Computed Poisson's ratio, Debye temperature, shear modulus and bulk modulus of crystals that contain selenium

This entry collects Poisson's ratio, Debye temperature, shear modulus and bulk modulus of 12 crystals that contain selenium, each obtained with r2SCAN in the unnamed plane-wave code.

| crystal | Poisson's ratio | elastic Debye temperature (K) | shear modulus (GPa) | bulk modulus (GPa) |
|---|---|---|---|---|
| FeTeSe (Pmn2_1) | 0.183 | 413.63 | 86.78 | 108.17 |
| Ge3Se2S (Immm) | 0.203 | 355.13 | 47.48 | 64.20 |
| YSe (rock salt) | 0.317 | 284.61 | 35.32 | 84.48 |
| Zn5Se2S3 (I-4m2) | 0.302 | 323.75 | 33.24 | 72.93 |
| ZnCu2SiSe4 (I-4) | 0.306 | 295.84 | 31.83 | 71.35 |
| AlInCu2Se4 (I-4) | 0.322 | 264.35 | 26.80 | 66.16 |
| In4Cu4TeSe3S4 (P1) | 0.331 | 245.21 | 23.58 | 61.74 |
| Ga2CuAgTeSe3 (P1) | 0.325 | 233.16 | 23.53 | 59.30 |
| In2TeSe (P4/mmm) | 0.299 | 208.11 | 23.41 | 50.46 |
| MgZnSe2 (P3m1) | 0.330 | 260.12 | 21.48 | 56.10 |
| Cd2SeO (P-4m2) | 0.398 | 193.72 | 15.85 | 72.09 |
| SnSe (P4_2/mmc) | 0.405 | 122.91 | 7.00 | 34.52 |

SnSe has the highest Poisson's ratio in the table (0.405), and FeTeSe has the lowest Poisson's ratio (0.183). Crystals with a higher shear modulus mostly have a lower Poisson's ratio, though not without exception. The tendency does not hold for YSe and In2TeSe. With a higher shear modulus (35.32 GPa against 23.41 GPa), YSe still has a higher Poisson's ratio (0.317 against 0.299).